### Maximum atomic spin moment and density of states near the Fermi level of point defects in crystals that contain iron

Listed below are maximum atomic spin moment and density of states near the Fermi level for 7 point defects in crystals that contain iron. None of the values is measured, since all come from rev-vdW-DF2 calculations in VASP. Before these calculations, all structures had been relaxed with PBEsol.

```json
[
  {"crystal": "FeNi", "crystal structure": "Fmmm", "defect": "25% Cu", "max. spin moment of an atom (μB)": 2.545, "DOS within 0.4 eV of the Fermi level (states/eV per atom)": 0.893},
  {"crystal": "FeCo2Si", "crystal structure": "Heusler", "defect": "Cr-doped, cell of 32 atoms", "max. spin moment of an atom (μB)": 2.689, "DOS within 0.4 eV of the Fermi level (states/eV per atom)": 1.077},
  {"crystal": "Cr2FeS4", "crystal structure": "spinel", "defect": "Ti-doped, cell of 28 atoms", "max. spin moment of an atom (μB)": 2.667, "DOS within 0.4 eV of the Fermi level (states/eV per atom)": 0.597},
  {"crystal": "ScFe2", "crystal structure": "cubic Laves", "defect": "Ta-doped, cell of 24 atoms", "max. spin moment of an atom (μB)": 1.607, "DOS within 0.4 eV of the Fermi level (states/eV per atom)": 0.890},
  {"crystal": "Fe3Ge", "crystal structure": "Cu3Au type", "defect": "25% Si", "max. spin moment of an atom (μB)": 2.089, "DOS within 0.4 eV of the Fermi level (states/eV per atom)": 0.945},
  {"crystal": "Fe3Co5Pd2", "crystal structure": "P3m1", "defect": "16.7% Cu", "max. spin moment of an atom (μB)": 2.597, "DOS within 0.4 eV of the Fermi level (states/eV per atom)": 1.265},
  {"crystal": "MnFe2Ni5Pd4", "crystal structure": "Pmm2", "defect": "20% Co", "max. spin moment of an atom (μB)": 3.445, "DOS within 0.4 eV of the Fermi level (states/eV per atom)": 0.870}
]
```

Knowing the maximum atomic spin moment of a crystal in this table says little about its density of states near the Fermi level. With 2.689 μB and 2.667 μB, the maximum atomic spin moments of Cr-doped FeCo2Si and Ti-doped Cr2FeS4 are close. Their densities of states near the Fermi level of 1.077 states/eV per atom and 0.597 states/eV per atom are not.